Computed electron affinity, ionisation energy and band gap for a set of single layers

Listed here are 9 single layers together with their electron affinity, ionisation energy and band gap, as calculated in GPAW at the WC level. The geometries come from an earlier relaxation with rev-vdW-DF2.

| crystal | electron affinity (eV) | ionisation energy (eV) | band gap (eV) |
|---|---|---|---|
| GaSe | 3.711 | 5.642 | 1.9 |
| Ge2SeS | 3.454 | 4.686 | 1.2 |
| GeSe | 3.543 | 4.624 | 1.1 |
| WSe2 | 3.430 | 5.068 | 1.6 |
| MoTe2 | 3.842 | 4.937 | 1.1 |
| As3H5O10 | 4.369 | 7.742 | 3.4 |
| CdMoTeO6 | 4.955 | 7.946 | 3.0 |
| WTe2 | 3.650 | 4.761 | 1.1 |
| SnBiSbTe4 | 4.410 | 5.060 | 0.7 |

The ionisation energy and the band gap tend to go up and down together across the table. Ge2SeS and SnBiSbTe4 run against this trend. The band gap of Ge2SeS is larger (1.2 eV versus 0.7 eV), while its ionisation energy is lower (4.686 eV versus 5.060 eV). In terms of band gap, As3H5O10 comes top with 3.4 eV and SnBiSbTe4 bottom with 0.7 eV.